The following table gives calculated values of the elastic constant C44 and Debye temperature for 14 crystals of three elements. All calculations were carried out with SevenNet-0 in SevenNet 0.13.0.

| crystal | C44 (GPa) | elastic Debye temperature (K) |
|---|---|---|
| Zr3Nb2N5 (R-3m) | 125 | 495.75 |
| SrTiO3 (cubic perovskite) | 97 | 639.82 |
| ZnSnO3 (R3c) | 61 | 462.22 |
| Zr2SN (R-3m) | 54 | 408.29 |
| La5YO9 (R3) | 48 | 279.08 |
| KMgF3 (cubic perovskite) | 44 | 528.55 |
| NaScF4 (R-3m) | 33 | 425.98 |
| TiNiGe (half-Heusler) | 33 | 307.59 |
| Ti2Si3C5 (P3m1) | 31 | 617.44 |
| Li3AgO3 (P4_2/mnm) | 28 | 426.42 |
| MgCdSe2 (P-4m2) | 22 | 210.33 |
| SrEuSe2 (P4/mmm) | 17 | 220.66 |
| Mg3TeS2 (P3m1) | 14 | 274.45 |
| Na6BiP (P-6m2) | 7 | 168.41 |

- Crystals with a higher elastic constant C44 tended to have a higher Debye temperature as well.
- An exception was found in Zr2SN and Ti2Si3C5. Although the elastic constant C44 was higher for Zr2SN (54 GPa) than for Ti2Si3C5 (31 GPa), the Debye temperature of Zr2SN was lower: 408.29 K against 617.44 K.
- Among the crystals of the table, Zr3Nb2N5 had the highest elastic constant C44, at 125 GPa, and Na6BiP the lowest, at 7 GPa.